# Crystals of two elements compared by maximum atomic spin moment, degree of spin polarisation near the Fermi level and Fermi velocity

The table lists the maximum atomic spin moment, degree of spin polarisation near the Fermi level and Fermi velocity of 11 crystals of two elements, calculated with revPBE in FLEUR. Each structure was first relaxed with PBEsol. The column of mean atomic mass is taken from the formula alone.

\begin{tabular}{lrrrr}
\hline
crystal & max. spin moment of an atom (μB) & degree of spin polarisation (\%) & mean Fermi velocity (×10⁵ m/s) & mean atomic mass (u) \\
\hline
ErHf (WC type) & 2.44 & 83.5 & 0.576 & 172.88 \\
Ni3Pd (Cmmm) & 0.77 & 79.1 & 2.484 & 70.62 \\
Fe3Ge (Cu3Au type) & 2.18 & 59.0 & 2.530 & 60.04 \\
VPt3 (Cu3Au type) & 1.38 & 71.7 & 2.672 & 159.05 \\
Fe2Ni (CdI2 type) & 2.49 & 53.3 & 2.717 & 56.79 \\
CoPd (P4/mmm) & 1.94 & 76.2 & 3.245 & 82.68 \\
CoPd (WC type) & 1.98 & 73.5 & 3.454 & 82.68 \\
CoPt (WC type) & 1.95 & 63.1 & 3.802 & 127.01 \\
FeCo (Cmmm) & 2.61 & 60.9 & 3.834 & 57.39 \\
FePt (P4/mmm) & 2.93 & 37.0 & 5.361 & 125.46 \\
MnAu2 (I4/mmm) & 3.89 & 0.6 & 8.259 & 149.63 \\
\hline
\end{tabular}

MnAu2 has the highest Fermi velocity in the table, 8.259 ×10⁵ m/s, and ErHf the lowest, 0.576 ×10⁵ m/s. Broadly, degree of spin polarisation near the Fermi level and Fermi velocity run opposite, so a higher degree of spin polarisation near the Fermi level usually means a lower Fermi velocity. Compare CoPd (WC type) and Fe3Ge: the degree of spin polarisation near the Fermi level is 73.5 % against 59.0 %, so higher for CoPd (WC type), but the Fermi velocity of CoPd (WC type), 3.454 ×10⁵ m/s, is higher than the 2.530 ×10⁵ m/s of Fe3Ge. A further exception concerns CoPt and Fe2Ni. Although the degree of spin polarisation near the Fermi level of CoPt is higher (63.1 % against 53.3 %), its Fermi velocity is higher (3.802 ×10⁵ m/s against 2.717 ×10⁵ m/s).